# Crystals of space group P-3m1: minimum optical phonon frequency and elastic constant C13

For a first look at crystals of space group P-3m1, the table shows the minimum optical phonon frequency and elastic constant C13 of 15 of them, as calculated with SevenNet-l3i5 in SevenNet 0.13.0. The mean atomic mass only depends on which atoms are in the formula, so it is not part of the calculated results.

| crystal | mean atomic mass (u) | min. optical phonon at Γ (cm⁻¹) | C13 (GPa) |
|---|---|---|---|
| Co3Ni2Ru | 65.9 | 54 | 148 |
| LuScAl2O6 | 37.0 | 102 | 143 |
| LuGa2BiO6 | 61.9 | 56 | 140 |
| Ti3V3Al2C4 | 33.2 | 50 | 90 |
| La2O3 | 65.2 | 95 | 76 |
| CoCu3Sn4 | 90.6 | 59 | 72 |
| NiCu2PdSn4 | 95.9 | 56 | 64 |
| NiPd | 82.6 | 39 | 54 |
| ZrCrSb2 | 96.7 | 111 | 51 |
| Ag3Bi2SbTe6 | 135.7 | −31 | 38 |
| Ga3Te2S | 82.7 | 53 | 35 |
| SnPb2TeSe2 | 136.4 | 27 | 35 |
| CdPb2Te3 | 151.6 | 37 | 31 |
| Cs4NbPtF12 | 58.2 | 23 | 7 |
| Fe3Co2Ni | 57.3 | −103 | −10 |

The highest minimum optical phonon frequency belongs to ZrCrSb2 (111 cm⁻¹), and the lowest to Fe3Co2Ni (−103 cm⁻¹). There is a tendency here: a higher elastic constant C13 usually goes along with a higher minimum optical phonon frequency.

Co3Ni2Ru and ZrCrSb2 go against this. With 148 GPa, Co3Ni2Ru has the higher elastic constant C13 (for ZrCrSb2 it is 51 GPa), but the minimum optical phonon frequency of Co3Ni2Ru, 54 cm⁻¹, is lower than that of ZrCrSb2, 111 cm⁻¹. If you take only the 3 crystals that contain oxygen, their minimum optical phonon frequency averages 84 cm⁻¹, compared with 31 cm⁻¹ for the rest. When reading the phonon frequencies, keep one rule in mind. Negative values are really imaginary frequencies, and their presence shows that the structure is not stable in this form.